We calculated defect formation energy and maximum shift of a host atom for 10 carbon interstitials with PET-MAD-S 1.6, using UPET. The table gives the results.

| crystal | crystal structure | defect | defect formation energy (eV) | max. shift of a host atom (Å) |
|---|---|---|---|---|
| Hf2S | P6_3/mmc | C interstitial, cell of 25 atoms | -1.86 | 0.1 |
| WMoN2 | P3m1 | C interstitial, cell of 33 atoms | 7.81 | 0.3 |
| AlCu | R-3m | C interstitial, cell of 33 atoms | 1.78 | 0.4 |
| AlRu | CsCl type | C interstitial, cell of 33 atoms | 1.32 | 0.4 |
| ZrHf2NbN4 | Cmmm | C interstitial, cell of 33 atoms | 6.93 | 0.4 |
| AgPb | CsCl type | C interstitial, cell of 33 atoms | 2.73 | 0.6 |
| WC | WC type | C interstitial, +0.5% biaxial strain in the (0001) plane, cell of 37 atoms | 5.65 | 0.7 |
| Si3C | P3m1 | C interstitial, cell of 37 atoms | -0.07 | 1.1 |
| TiN | rock salt | C interstitial, cell of 33 atoms | 5.50 | 1.2 |
| TaC | P6_3mc | C interstitial, cell of 33 atoms | 2.10 | 1.5 |

Of the crystals listed, the C interstitial in TaC has the largest maximum shift of a host atom (1.5 Å) and the C interstitial in Hf2S the smallest maximum shift of a host atom (0.1 Å). No clear link between the defect formation energy and the maximum shift of a host atom appears here.